## Maximum atomic spin moment and maximum gap near the Fermi level of point defects in crystals that contain chlorine

This table contains calculated values of maximum atomic spin moment and maximum gap near the Fermi level for 13 point defects in crystals that contain chlorine. The calculations used PBE+D3(BJ) and were carried out in GPAW.

```
crystal    crystal structure                                                               defect  max. spin moment of an atom (μB)  max. gap near the Fermi level (eV)
VBrCl                     Cm                                           Se-doped, cell of 36 atoms                              2.41                                 1.0
CuHClF                   R3m   Co-doped, −1% biaxial strain in the (0001) plane, cell of 32 atoms                              1.81                                 0.7
NiCl2                   R-3m                   7.14% Se, −4.5% biaxial strain in the (0001) plane                              1.45                                 0.4
NbCl4                   C2/m                                           Se-doped, cell of 30 atoms                              0.62                                 0.8
ZrCl4                   P2/c                                            S-doped, cell of 30 atoms                              0.42                                 2.3
BiSCl                   Pnma                                   S-on-Cl antisite, cell of 24 atoms                              0.36                                 1.3
ZrHfCl8                   P2                                           Te-doped, cell of 30 atoms                              0.36                                 1.5
ZnCl2               P4_2/nmc                                           Sb-doped, cell of 24 atoms                              0.33                                 1.9
LiCl                    Immm  Se-doped, +1.6% biaxial strain in the (110) plane, cell of 32 atoms                              0.33                                 4.8
MgZnCl4                 C2/m  Bi-doped, +1.6% biaxial strain in the (100) plane, cell of 36 atoms                              0.32                                 3.1
ZrHfN2Cl2                R3m                                         Zr vacancy, cell of 23 atoms                              0.18                                 2.1
AlCl3                   C2/m                    12.5% Zn, −1.5% biaxial strain in the (001) plane                              0.05                                 4.9
Mg2BrCl3                P3m1                           Cl vacancy (site 2 of 3), cell of 23 atoms                              0.03                                 2.1
```

A larger maximum atomic spin moment is mostly accompanied by a smaller maximum gap near the Fermi level. The tendency does not hold for Se-doped LiCl compared with the Cl vacancy in Mg2BrCl3. Although the maximum atomic spin moment of Se-doped LiCl is larger (0.33 μB against 0.03 μB), its maximum gap near the Fermi level, 4.8 eV, is larger than the 2.1 eV of the Cl vacancy in Mg2BrCl3.